For 10 arsenic-doped crystals that contain phosphorus we give the change in volume per atom, distance to the site's neighbours, substitution energy and gap between filled and empty levels. All values were computed with r2SCAN using VASP.

| crystal | crystal structure | defect | change in volume (%) | mean distance to neighbours (Å) | substitution energy (eV) | gap between filled and empty levels (eV) |
|---|---|---|---|---|---|---|
| CdGeP2 | I-42d | As-doped, cell of 32 atoms | 0.7 | 2.52 | 0.060 | 1.16 |
| LiMgP | half-Heusler | As-doped, cell of 48 atoms | 0.6 | 2.63 | 0.040 | 1.85 |
| Na4HgP2 | R-3m | As-doped, cell of 28 atoms | 1.0 | 2.48 | -0.180 | 1.22 |
| PtP2 | Pa-3 | As-doped, cell of 48 atoms | 0.5 | 2.41 | 0.450 | 1.27 |
| GaAlP2 | R3m | As-doped, cell of 28 atoms | 0.9 | 2.42 | 0.302 | 0.94 |
| ZnSnP2 | I-42d | As-doped, cell of 32 atoms | 2.2 | 2.53 | 3.340 | 0.00 |
| Au2P3 | C2/m | As-doped, cell of 30 atoms | 0.8 | 2.35 | 0.109 | 0.00 |
| NiSi3P4 | I-42m | As-doped, cell of 32 atoms | 0.8 | 2.36 | 1.756 | 0.00 |
| Zn2PBr | P3m1 | As-doped, cell of 36 atoms | 0.8 | 2.37 | 0.157 | 0.22 |
| ZnGaPS | R3m | As-doped, cell of 28 atoms | 0.9 | 2.39 | 2.462 | 0.00 |

The substitution energy tends to fall as the gap between filled and empty levels rises. The tendency does not hold for As-doped PtP2 and As-doped Au2P3. Although As-doped PtP2 has the larger gap between filled and empty levels of the two (1.27 eV, 0.00 eV), its substitution energy of 0.450 eV is higher than the 0.109 eV of As-doped Au2P3. Crystals that contain zinc (3 of them) have an average gap between filled and empty levels of 0.07 eV, and the others one of 0.92 eV. The defects are neutral, and their energies are for atoms exchanged with the pure elements.